## Results for crystals that contain aluminium: density, maximum zone-centre phonon frequency without LO shift, band gap and formation energy

For each of 7 crystals that contain aluminium, the table gives the density, maximum zone-centre phonon frequency without LO shift, band gap and formation energy as calculated with PBEsol in VASP 6.6.1.

```
crystal      structure  density (g/cm³)  max. phonon at Γ, no LO shift (cm⁻¹)  band gap (eV)  formation energy (eV/atom)
TaAl12            Im-3              3.8                                336.18          0.000                       -0.06
Al5Co             R-3c              3.7                                404.92          0.000                       -0.08
AlIn5Sb3As3       P3m1              5.4                                333.26          0.000                       -0.12
Al3Ag2           P-3m1              5.6                                299.39          0.000                        0.00
AlCu2Ru        Heusler              8.4                                277.13          0.000                       -0.02
AlGaB2P4         P-42m              3.2                                671.24          0.608                       -0.22
YAlGa2N4         P-42m              5.1                                685.89          1.466                       -0.92
```

- Where the maximum zone-centre phonon frequency without LO shift is higher, the formation energy is mostly lower.
- An exception to this is TaAl12. Its maximum zone-centre phonon frequency without LO shift (336.18 cm⁻¹) is higher than that of AlIn5Sb3As3 (333.26 cm⁻¹), yet its formation energy (-0.06 eV/atom) is higher than the -0.12 eV/atom of AlIn5Sb3As3.
- At the top of the maximum zone-centre phonon frequency without LO shift range is YAlGa2N4 with 685.89 cm⁻¹, and at the bottom is AlCu2Ru with 277.13 cm⁻¹.